**Table of Fermi velocity, volume per atom and density of states near the Fermi level for crystals of two elements**

The table below lists Fermi velocity, volume per atom and density of states near the Fermi level for 13 crystals of two elements, calculated with AM05 in SIESTA. The mean atomic mass is not a calculated result. It follows directly from the formula.

```
crystal,mean Fermi velocity (×10⁵ m/s),volume per atom (Å³),DOS within 0.2 eV of the Fermi level (states/eV per atom),mean atomic mass (u)
MoGe2 (I4/mmm),4.06,14.9,0.251,80
NbN (wurtzite),3.26,12.9,0.290,53
TiAl3 (I4/mmm),4.72,15.5,0.429,32
AgMo (P4/nmm),4.05,16.3,0.769,102
LiGe (Immm),6.50,19.6,0.184,40
WSi2 (P6/mmm),8.27,13.7,0.418,80
TiCu (P4/nmm),3.96,13.8,0.598,56
AgMo (Cmmm),5.64,15.8,0.669,102
NiPt (CsCl type),3.23,12.7,1.646,127
TaNb (Cmme),4.62,17.6,1.375,137
AlCd2 (I4/mmm),12.47,20.3,0.347,84
LiSi (Immm),6.53,18.6,0.188,18
Fe2Co (Fmmm),3.49,11.0,0.792,57
```

Broadly, a higher Fermi velocity comes with a larger volume per atom in this table, although the pattern is not strict. Compare WSi2 and AgMo (P4/nmm): Fermi velocity 8.27 ×10⁵ m/s and 4.05 ×10⁵ m/s, volume per atom 13.7 Å³ and 16.3 Å³. Here the crystal with the higher Fermi velocity has the smaller volume per atom, against the trend.